# Table of maximum atomic spin moment, distance to the site's neighbours and maximum gap near the Fermi level for point defects in crystals that contain zirconium

The following 9 point defects in crystals that contain zirconium are shown with maximum atomic spin moment, distance to the site's neighbours and maximum gap near the Fermi level. The calculations used PBE and were run in VASP.

| crystal | crystal structure | defect | max. spin moment of an atom (μB) | mean distance to neighbours (Å) | max. gap near the Fermi level (eV) |
|---|---|---|---|---|---|
| SrZrO3 | Pnma | 25% Na | 0.115 | 2.82 | 3.72 |
| ZrSiO4 | I4_1/a | Lu-doped, cell of 24 atoms | 0.074 | 2.31 | 4.05 |
| ZrO2 | P2_1/c | 12.5% N | 0.459 | 2.28 | 2.51 |
| Zr2HfTiO8 | I-42m | Y-doped, cell of 24 atoms | 0.094 | 2.26 | 3.33 |
| Zr2SiGeO8 | I-4 | Ta-doped, cell of 24 atoms | 0.695 | 2.18 | 3.23 |
| ZrTi2Pb3O9 | Pmm2 | 11.1% N | 0.450 | 2.09 | 1.50 |
| BaZrO3 | cubic perovskite | 25% Fe | 3.321 | 2.02 | 0.89 |
| ZrHf3O8 | Pmm2 | Ta-doped, cell of 24 atoms | 0.660 | 2.01 | 3.88 |
| ZrHfO4 | P-4m2 | Cu-doped, cell of 24 atoms | 0.949 | 1.96 | 3.30 |

The distance to the site's neighbours is largest for SrZrO3 with 25% Na (2.82 Å) and smallest for Cu-doped ZrHfO4 (1.96 Å). A larger distance to the site's neighbours goes with a smaller maximum atomic spin moment in most cases here. An exception is SrZrO3 with 25% Na. It has a larger distance to the site's neighbours than Lu-doped ZrSiO4 (2.82 Å and 2.31 Å), yet a larger maximum atomic spin moment (0.115 μB and 0.074 μB). The distance to the site's neighbours of BaZrO3 with 25% Fe (2.02 Å) is close to that of Ta-doped ZrHf3O8 (2.01 Å). The maximum atomic spin moment, though, is 3.321 μB for BaZrO3 with 25% Fe and 0.660 μB for Ta-doped ZrHf3O8.